Computed band gaps of crystals of space group C2/m that contain oxygen

The band gaps shown here for 10 crystals of space group C2/m that contain oxygen come from WC calculations run in GPAW. Structures used here come from an earlier relaxation with PBE. No calculation is involved in the mean atomic mass, which is taken from the formula.

| crystal | mean atomic mass (u) | band gap (eV) |
|---|---|---|
| MgH4Cl2O2 | 14.58 | 5.41 |
| LuScO3 | 53.58 | 3.80 |
| Zn2P2O7 | 27.70 | 3.54 |
| MgTiO3 | 24.03 | 3.40 |
| ZrHfO4 | 55.62 | 3.38 |
| Si3CO8 | 18.69 | 3.17 |
| LuGaO3 | 58.54 | 2.88 |
| NaAuO2 | 62.99 | 1.11 |
| In2O3 | 55.53 | 0.67 |
| Bi4TeSeO4 | 110.65 | 0.00 |

Of all entries, MgH4Cl2O2 has the largest band gap, at 5.41 eV, and Bi4TeSeO4 the smallest, at 0.00 eV. Mean atomic mass and band gap tend to move in opposite directions here: a larger band gap mostly comes with a lower mean atomic mass. Not every pair follows this. For LuScO3, the band gap is larger than for Si3CO8 (3.80 eV against 3.17 eV), but the mean atomic mass is higher (53.58 u against 18.69 u). With WC, calculated band gaps usually come out smaller than measured values.